Table of band gap and mean nearest-neighbour distance for crystals of space group P-4 that contain oxygen

Below are band gap and mean nearest-neighbour distance of 9 crystals of space group P-4 that contain oxygen. All values were calculated with PBEsol in Quantum ESPRESSO 7.5.

```
crystal        band gap (eV)  mean nearest-neighbour distance (Å)
ScGaP2O8                5.04                                 1.60
Si6GeCO16               5.31                                 1.58
Si3GeO8                 5.18                                 1.64
La2Y2ScAl3O12           3.51                                 1.99
ScGaN2O8                3.85                                 1.47
Si3CO8                  6.25                                 1.52
V2WMoO10                0.00                                 1.73
TaNb2VO10               2.16                                 1.78
La2Y2Sc3AlO12           3.26                                 2.05
```

Band gap tends to be smaller where mean nearest-neighbour distance is larger. One exception: the mean nearest-neighbour distance of Si6GeCO16 is larger than that of ScGaN2O8, 1.58 Å against 1.47 Å, yet its band gap, 5.31 eV, is larger than 3.85 eV. For the 3 crystals that contain silicon, mean band gap is 5.58 eV. For all others it is 2.97 eV.